Lattice parameter a and band gap of crystals with the fluorite structure that contain chlorine

Here we list lattice parameter a and band gap for 8 crystals with the fluorite structure that contain chlorine. The calculations used r2SCAN and were run in VASP 6.6.1. Mean atomic mass comes from the chemical formula, not from the calculations.

```
crystal  a (Å)  mean atomic mass (u)  band gap (eV)
HfCl2    6.206                    83            0.0
VCl2     6.227                    41            0.0
TiCl2    6.269                    40            1.9
ZrCl2    6.328                    54            0.0
CaCl2    6.705                    37            5.4
SrCl2    6.993                    53            5.9
PbCl2    7.001                    93            3.8
BaCl2    7.373                    69            6.0
```

- The lattice parameter a is largest for BaCl2 and smallest for HfCl2. The values are 7.373 Å and 6.206 Å.
- The table shows a trend. Where the lattice parameter a is larger, the band gap is mostly larger.
- The trend does not hold for ZrCl2 and TiCl2. Lattice parameter a: 6.328 Å for ZrCl2, 6.269 Å for TiCl2. Band gap: 0.0 eV for ZrCl2, 1.9 eV for TiCl2. So ZrCl2 has the larger lattice parameter a, but its band gap is smaller.
- Replacing one element by the next one down its group does not move the lattice parameter a steadily in one direction: TiCl2 6.269 Å, ZrCl2 6.328 Å, HfCl2 6.206 Å.